### Density, heat capacity at 300 K and Debye temperature of selected crystals of space group C2/m

We report the density, heat capacity at 300 K and Debye temperature of 8 crystals of space group C2/m. All values were obtained from PET-OMAD-S calculations performed with UPET.

```json
[
  {"crystal": "BaSrCd4As4", "density (g/cm³)": 6.2, "isobaric heat capacity at 300 K (J/(K·mol of atoms))": 24.8, "elastic Debye temperature (K)": 234.6},
  {"crystal": "CsK2La3S6", "density (g/cm³)": 3.9, "isobaric heat capacity at 300 K (J/(K·mol of atoms))": 25.1, "elastic Debye temperature (K)": 238.3},
  {"crystal": "BaSrMg4Sb4", "density (g/cm³)": 4.4, "isobaric heat capacity at 300 K (J/(K·mol of atoms))": 24.3, "elastic Debye temperature (K)": 247.5},
  {"crystal": "Na3Sc2InS6", "density (g/cm³)": 3.2, "isobaric heat capacity at 300 K (J/(K·mol of atoms))": 23.6, "elastic Debye temperature (K)": 380.7},
  {"crystal": "Ga2InCu3O6", "density (g/cm³)": 6.4, "isobaric heat capacity at 300 K (J/(K·mol of atoms))": 19.9, "elastic Debye temperature (K)": 424.8},
  {"crystal": "AlGa2Cu3O6", "density (g/cm³)": 5.9, "isobaric heat capacity at 300 K (J/(K·mol of atoms))": 19.1, "elastic Debye temperature (K)": 488.7},
  {"crystal": "Ga2O3", "density (g/cm³)": 5.9, "isobaric heat capacity at 300 K (J/(K·mol of atoms))": 18.8, "elastic Debye temperature (K)": 533.9},
  {"crystal": "NaLi2Co3O6", "density (g/cm³)": 5.1, "isobaric heat capacity at 300 K (J/(K·mol of atoms))": 18.5, "elastic Debye temperature (K)": 701.5}
]
```

With some exceptions, the crystals with a higher Debye temperature show a lower heat capacity at 300 K. A counterexample is given by CsK2La3S6 and BaSrCd4As4. With a Debye temperature of 238.3 K, CsK2La3S6 exceeds BaSrCd4As4 (234.6 K) in this respect, but its heat capacity at 300 K, 25.1 J/(K·mol of atoms), is higher than the 24.8 J/(K·mol of atoms) found for BaSrCd4As4. The mean Debye temperature is 537.2 K for the 4 crystals that contain oxygen and 275.3 K for all others.